**Overview of surface energy and mean nearest-neighbour distance in films with (010) faces**

For 12 films with (010) faces, we calculated the surface energy and mean nearest-neighbour distance with PET-OMat-S in UPET, and the results are collected below.

```
crystal         crystal structure    film  surface energy (J/m²)  mean nearest-neighbour distance (Å)
KSb(010)                   P2_1/c  10.6 Å                    0.2                                3.198
In3As2P(010)                 Imm2   6.4 Å                    0.5                                2.620
Ga5Sb4As(010)                  Cm   8.5 Å                    0.4                                2.599
TiNi(010)                  P2_1/m   9.9 Å                    2.0                                2.466
AlGa3As3P(010)                 Cm   7.9 Å                    0.6                                2.416
Pt2SiGe(010)               Pmc2_1   6.1 Å                    1.4                                2.359
MnFe2Co(010)                 Cmmm   3.9 Å                    2.4                                2.357
GaAlP2(010)                Pmc2_1  13.3 Å                    0.8                                2.351
Ni2SiGe(010)               Pmc2_1  17.2 Å                    1.8                                2.310
CoWP(010)                    Pnma   5.6 Å                    2.3                                2.279
AlGa2N3(010)                 Immm   6.2 Å                    0.9                                2.066
LiTaO3(010)                  Cmcm  11.3 Å                    2.7                                1.898
```

On the whole, crystals with a higher surface energy have a smaller mean nearest-neighbour distance, though the trend is not strict. One exception is TiNi(010) against GaAlP2(010): TiNi(010) has the higher surface energy (2.0 J/m² against 0.8 J/m²), yet its mean nearest-neighbour distance is larger, at 2.466 Å compared with 2.351 Å. KSb(010) has the largest mean nearest-neighbour distance in the table, at 3.198 Å, while LiTaO3(010) has the smallest mean nearest-neighbour distance, at 1.898 Å.